The values in this table come from r2SCAN calculations in the unnamed code and cover the density of states near the Fermi level and change in volume per atom of 12 point defects in crystals that contain tellurium.

```
crystal     crystal structure                                           defect  DOS within 0.4 eV of the Fermi level (states/eV per atom)  change in volume (%)
CoTe2                    Pnnm                       Ni-doped, cell of 24 atoms                                                       0.74                  0.57
ScTe                NiAs type  5.56% S, +1% biaxial strain in the (0001) plane                                                       0.71                 −1.06
LaTe                rock salt                       Sc-doped, cell of 32 atoms                                                       0.71                 −1.46
Zr5Te4                   I4/m                       Se-doped, cell of 27 atoms                                                       0.63                 −1.06
Ag3BiTe4                 C2/m                        P-doped, cell of 24 atoms                                                       0.44                 −2.85
InTe                rock salt                       Ge-doped, cell of 32 atoms                                                       0.42                 −0.65
GaInTe2                P4/mmm                                           25% Pb                                                       0.40                  2.36
ThSbTe                 P4/nmm                        Y-doped, cell of 24 atoms                                                       0.38                 −0.70
GeSn2Te4                  P-1                       Sb-doped, cell of 35 atoms                                                       0.36                  0.34
FeTe2                    Pnnm                       Sb-doped, cell of 24 atoms                                                       0.32                 −0.48
Mg4CdTe4Se               R-3m                       As-doped, cell of 30 atoms                                                       0.22                 −1.63
ScInTe2                   R3m                       Sb-doped, cell of 28 atoms                                                       0.13                 −0.76
```

We find no clear link between the change in volume per atom and the density of states near the Fermi level in this set. Among the 3 crystals that contain indium, the mean change in volume per atom is 0.32 %, against −0.93 % for all other entries. Of all entries, GaInTe2 with 25% Pb reaches the largest change in volume per atom (2.36 %), while P-doped Ag3BiTe4 shows the smallest (−2.85 %).